The following data cover 10 crystals with the cubic Laves structure. For each, the table gives the lattice parameter a, density and formation energy, calculated with PBE in ABINIT.

| crystal | a (Å) | density (g/cm³) | formation energy (eV/atom) |
|---|---|---|---|
| Ru2W | 7.109 | 14.27 | 0.345 |
| TaRu2 | 7.202 | 13.62 | -0.054 |
| ZrW2 | 7.657 | 13.58 | -0.148 |
| Ru2Mo | 7.115 | 11.00 | 0.313 |
| TaV2 | 7.138 | 10.33 | -0.109 |
| HfV2 | 7.324 | 9.48 | 0.031 |
| ZrMo2 | 7.613 | 8.52 | -0.140 |
| NaBi2 | 9.445 | 6.95 | -0.134 |
| KBi2 | 9.620 | 6.82 | -0.296 |
| ZrV2 | 7.357 | 6.44 | 0.039 |

The largest lattice parameter a in the table belongs to KBi2 (9.620 Å). The smallest lattice parameter a belongs to Ru2W (7.109 Å). As a rule, crystals with a higher formation energy have a smaller lattice parameter a, though the tendency is not strict. One exception is ZrV2. Its formation energy is higher than that of TaV2 (0.039 eV/atom against -0.109 eV/atom), yet its lattice parameter a is larger (7.357 Å against 7.138 Å). Averaged over the 3 crystals that contain ruthenium, the lattice parameter a is 7.142 Å, compared with 8.022 Å for the rest.